Calculated density and density of states near the Fermi level for crystals that contain silicon

For 7 crystals that contain silicon I calculated the density and density of states near the Fermi level with PBE, using Quantum ESPRESSO 7.5. The results are in the table. The mean atomic mass was derived from the formula rather than from the runs. The calculations did not establish that every crystal here can be made. Several are known only on paper.

```
crystal	mean atomic mass (u)	density (g/cm³)	DOS within 0.2 eV of the Fermi level (states/eV per atom)
TaWSi (Ima2)	130.96	14.086	0.7
Co2PdPtSi2 (P-4m2)	79.26	9.515	0.5
CoNiSi2Bi2 (R3m)	98.63	8.656	0.5
HfSi2 (Cmcm)	78.22	7.907	0.3
Ti3Co3Si2Ge (P-62m)	49.91	6.253	0.8
Si5Ge2C3 (R3m)	32.17	3.851	0.2
Si3Sn (P3m1)	50.74	3.517	0.1
```

TaWSi had the highest density in the table (14.086 g/cm³), and Si3Sn had the lowest density (3.517 g/cm³). Crystals with a higher mean atomic mass mostly had a higher density as well. CoNiSi2Bi2 and Co2PdPtSi2 did not fit this. The mean atomic mass of CoNiSi2Bi2 was higher (98.63 u against 79.26 u), but its density was lower, 8.656 g/cm³ against 9.515 g/cm³. Although the atoms of CoNiSi2Bi2 were heavier on average, its density was lower than that of Co2PdPtSi2. The volume per atom explained this: 18.9 Å³ for CoNiSi2Bi2 compared with 13.8 Å³ for Co2PdPtSi2. Since density is mass over that volume, the extra room outweighed the heavier atoms.